**Surface energy, electron affinity and band gap in a set of films with (10-10) faces**

The table lists the surface energy, electron affinity and band gap of 16 films with (10-10) faces, calculated with PBE in GPAW 26.7.0.

| crystal | crystal structure | film | surface energy (J/m²) | electron affinity (eV) | band gap (eV) |
|---|---|---|---|---|---|
| PtTe2(10-10) | CdI2 type | 3.5 Å | 0.25 | 4.44 | 0.40 |
| BP(10-10) | wurtzite | 16.6 Å | 1.48 | 4.46 | 0.46 |
| KAlMo2O8(10-10) | P-3m1 | 4.9 Å | 1.92 | 5.82 | 0.48 |
| HgS(10-10) | P6_3mc | 7.4 Å | 0.19 | 5.03 | 0.56 |
| GaAs(10-10) | wurtzite | 14.0 Å | 0.48 | 4.20 | 0.70 |
| MgCd2O3(10-10) | P-3m1 | 5.6 Å | 1.12 | 4.85 | 0.72 |
| PbS(10-10) | P6_3mc | 7.1 Å | 0.23 | 4.13 | 0.91 |
| Cd6Te5Se(10-10) | P31m | 20.8 Å | 0.18 | 4.36 | 0.97 |
| CuCl(10-10) | wurtzite | 9.9 Å | -0.11 | 4.19 | 1.24 |
| MgCdSe2(10-10) | P6_3mc | 7.5 Å | 0.39 | 4.39 | 1.42 |
| ZnPbSeS(10-10) | P6_3mc | 3.4 Å | 0.22 | 3.82 | 1.43 |
| Al6As5P(10-10) | P31m | 18.1 Å | 0.66 | 3.83 | 1.50 |
| Zn3Cd3TeSe3S2(10-10) | P31m | 12.6 Å | 0.25 | 4.17 | 1.52 |
| AlP(10-10) | wurtzite | 16.7 Å | 0.79 | 3.85 | 1.82 |
| K2Si2Pb2O7(10-10) | P-3 | 5.0 Å | 0.45 | 1.53 | 3.23 |
| Ca2PbF6(10-10) | P-3m1 | 3.5 Å | 0.38 | 3.54 | 4.00 |

The largest electron affinity belongs to KAlMo2O8(10-10), at 5.82 eV, while K2Si2Pb2O7(10-10) has the smallest, at 1.53 eV. Crystals with a larger electron affinity mostly have a smaller band gap.

HgS(10-10) and PtTe2(10-10) break the pattern. The electron affinity is 5.03 eV for HgS(10-10) and 4.44 eV for PtTe2(10-10), yet the band gap of HgS(10-10), 0.56 eV, is larger than the 0.40 eV of PtTe2(10-10). MgCdSe2(10-10) and PbS(10-10) form another exception: MgCdSe2(10-10) has the larger electron affinity (4.39 eV against 4.13 eV), but its band gap of 1.42 eV is larger than the 0.91 eV of PbS(10-10). Taking the 4 crystals that contain lead separately, their mean electron affinity is 3.25 eV, compared with 4.47 eV for the remaining crystals.